## Mean nearest-neighbour distance and density for a set of crystals of three elements

The following table presents calculated values of the mean nearest-neighbour distance and density for 11 crystals of three elements. The calculations were performed in the unnamed code with r2SCAN. The mean atomic mass listed in the table is not a result of the calculations but follows directly from the chemical formula.

```
crystal,structure,mean atomic mass (u),mean nearest-neighbour distance (Å),density (g/cm³)
MgZn2O3,Pmm2,33.84,1.967,4.763
In2FeF4,I4/mmm,51.64,2.277,5.130
IrRu3O8,Immm,51.95,1.940,8.260
BeGeAs2,I-42d,57.87,2.301,4.859
GaIn3N4,P6_3mc,58.78,2.026,6.763
BaHfS3,P6_3/mmc,82.40,2.718,5.369
In4SbP3,R3m,84.25,2.587,5.000
GaRu3Ge2,P6_3/mmc,86.37,2.562,8.622
Bi2SO2,I4/mmm,96.40,2.487,9.030
PdRh7Mo,Imm2,102.53,2.643,12.163
Ta6As5P,P-62m,124.27,2.582,12.070
```

Crystals with a larger mean nearest-neighbour distance tend to have a higher mean atomic mass as well, although the relation is not strict. BaHfS3 departs from this tendency: its mean nearest-neighbour distance is larger than that of Bi2SO2 (2.718 Å against 2.487 Å), yet its mean atomic mass is lower (82.40 u against 96.40 u). With values of 2.562 Å and 2.582 Å, GaRu3Ge2 and Ta6As5P are nearly alike in mean nearest-neighbour distance, whereas their mean atomic mass of 86.37 u and 124.27 u sets them clearly apart.